**Shear modulus, minimum optical phonon frequency and mean nearest-neighbour distance of crystals that contain tungsten from calculation**

For 9 crystals that contain tungsten, the shear modulus, minimum optical phonon frequency and mean nearest-neighbour distance listed here were calculated with PET-OMAD-S, using UPET 0.3.1.

```
crystal    structure  shear modulus (GPa)  min. optical phonon at Γ (cm⁻¹)  mean nearest-neighbour distance (Å)
TaNbW2         F-43m                   67                           145.54                                2.778
Nb3W            Pmma                   41                            78.84                                2.777
Al5AuW2       P4/mmm                   76                            13.14                                2.729
Pt3W2Ge           Cm                   91                            71.95                                2.645
TaAl7CuW2         Cm                   90                            98.98                                2.621
VW3Si6Ge2       C2/m                  155                           103.51                                2.587
TaVWP3            Cm                  124                           123.45                                2.410
Ta4WC5          C2/m                  150                           -52.61                                2.187
Ti2NbWO8        P2/m                   91                            89.34                                1.969
```

At the top of the range in mean nearest-neighbour distance stands TaNbW2 with 2.778 Å, while Ti2NbWO8, with 1.969 Å, sits at the bottom. Crystals with a higher shear modulus mostly have a smaller mean nearest-neighbour distance. One exception is VW3Si6Ge2: its shear modulus is higher than that of Ti2NbWO8 (155 GPa against 91 GPa), yet its mean nearest-neighbour distance, 2.587 Å, is larger than that of Ti2NbWO8, 1.969 Å.

Negative values in the phonon table are the conventional way of listing imaginary frequencies. Where they occur, the structure is not stable in the form given. Whether every one of these crystals can be made is not something these calculations reveal, and some exist only on paper.